## Calculated elastic constant C12, elastic constant C33 and mean nearest-neighbour distance for crystals of space group P-3m1

Here we compare 10 crystals of space group P-3m1. We calculate their elastic constant C12, elastic constant C33 and mean nearest-neighbour distance with MEAM, using LAMMPS.

```
crystal   C12 (GPa)  C33 (GPa)  mean nearest-neighbour distance (Å)
Fe3Co2Ni     146.88      403.8                                 2.47
TiAl2Ni3     125.36      315.6                                 2.47
MnFe2Ni9     126.04      321.4                                 2.50
Co5Cu        142.63      309.7                                 2.50
Co6Pd        153.02      366.4                                 2.50
CoCu2        130.78      267.4                                 2.53
Co3Pd        161.53      372.9                                 2.53
NiPd         159.73      291.6                                 2.58
NiPd5        158.92      290.0                                 2.68
LiMg2         23.72       50.4                                 3.06
```

We find the highest elastic constant C33 for Fe3Co2Ni, at 403.8 GPa, and the lowest elastic constant C33 for LiMg2, at 50.4 GPa. Where the mean nearest-neighbour distance is larger, the elastic constant C33 tends to be lower. Compare Co3Pd and TiAl2Ni3. The mean nearest-neighbour distance of Co3Pd is larger, 2.53 Å against 2.47 Å, but its elastic constant C33 is higher: 372.9 GPa against 315.6 GPa. On average, the elastic constant C33 is 344.0 GPa for the 5 crystals that contain cobalt and 253.8 GPa for the others.